# Elemental crystals: computed volume per atom and density

Listed are 9 elemental crystals with their volume per atom and density, all calculated with PBE+SOC as implemented in VASP.

| crystal | volume per atom (Å³) | density (g/cm³) |
|---|---|---|
| Ta (fcc) | 18.8 | 15.98 |
| Be (bcc) | 7.8 | 1.91 |
| Ta (bcc) | 18.3 | 16.41 |
| Ba (bcc) | 62.5 | 3.65 |
| Ni (bcc) | 11.0 | 8.88 |
| Te (hcp) | 31.8 | 6.67 |
| As (diamond) | 28.6 | 4.36 |
| Mg (bcc) | 22.9 | 1.76 |
| Sb (Pm-3m) | 30.1 | 6.73 |

The volumes per atom span 7.8 Å³ (Be) to 62.5 Å³ (Ba). In this set, densities and volumes per atom vary without any clear connection. The mean atomic mass in u over the volume per atom in Å³ gives the density up to a factor. That factor is 1.6605 for g/cm³.